Results for point defects in crystals that contain nitrogen: distance to the site's neighbours and change in volume per atom

Entries: 9 point defects in crystals that contain nitrogen. Columns: distance to the site's neighbours and change in volume per atom, as calculated with PBEsol in Quantum ESPRESSO 7.5.

| crystal | crystal structure | defect | mean distance to neighbours (Å) | change in volume (%) |
|---|---|---|---|---|
| NbN | WC type | 5.56% Bi | 2.4199 | 2.25 |
| HfTi2CN2 | Immm | 25% Bi | 2.3944 | 11.61 |
| Y2Sc3N5 | Immm | C-doped, cell of 30 atoms | 2.3318 | 0.79 |
| Sc2AlN3 | Immm | Hg-doped, −1.5% biaxial strain in the (001) plane, cell of 30 atoms | 2.3161 | 1.32 |
| ZrTi3N4 | Cmmm | 25% O | 2.2478 | 1.12 |
| ScGaInN3 | P3m1 | Zn-doped, cell of 24 atoms | 2.2212 | 0.38 |
| Al2Ga2InN5 | Cm | 10% C | 1.9810 | 1.48 |
| ScAlN2 | P3m1 | 16.7% Si | 1.9040 | -0.14 |
| AlGaIn2N4 | P3m1 | Ge-doped, cell of 48 atoms | 1.8888 | -0.93 |

Where the distance to the site's neighbours is larger, the change in volume per atom is larger in most cases. Not every pair follows this. For C-doped Y2Sc3N5 the distance to the site's neighbours is 2.3318 Å, for Al2Ga2InN5 with 10% C it is 1.9810 Å, yet the change in volume per atom of C-doped Y2Sc3N5, at 0.79 %, is smaller than the 1.48 % of Al2Ga2InN5 with 10% C.